The table lists refractive index at 589 nm with excitons and energy of the first bright exciton for 9 elemental crystals. We compute every value with HSE06+BSE, running VASP 6.6.1. Before these calculations, we relax the crystal structures with a different method, HSE06+D3.

\begin{tabular}{lrrr}
\hline
crystal & structure & refractive index at 589 nm, with excitons & first bright exciton (eV) \\
\hline
S & P3\_221 & 2.603 & 3.0 \\
P & R-3m & 2.359 & 3.6 \\
Kr & bcc & 1.472 & 6.6 \\
Kr & fcc & 1.468 & 6.6 \\
Kr & hcp & 1.452 & 6.6 \\
N & Immm & 1.397 & 7.6 \\
Ar & fcc & 1.390 & 7.7 \\
Ne & fcc & 1.160 & 10.7 \\
He & fcc & 1.145 & 15.3 \\
\hline
\end{tabular}

Energy of the first bright exciton and refractive index at 589 nm with excitons tend to pull in opposite directions here: a higher energy of the first bright exciton usually comes with a lower refractive index at 589 nm with excitons. Of all these crystals, He shows the lowest refractive index at 589 nm with excitons at 1.145, while S reaches 2.603, the highest refractive index at 589 nm with excitons here.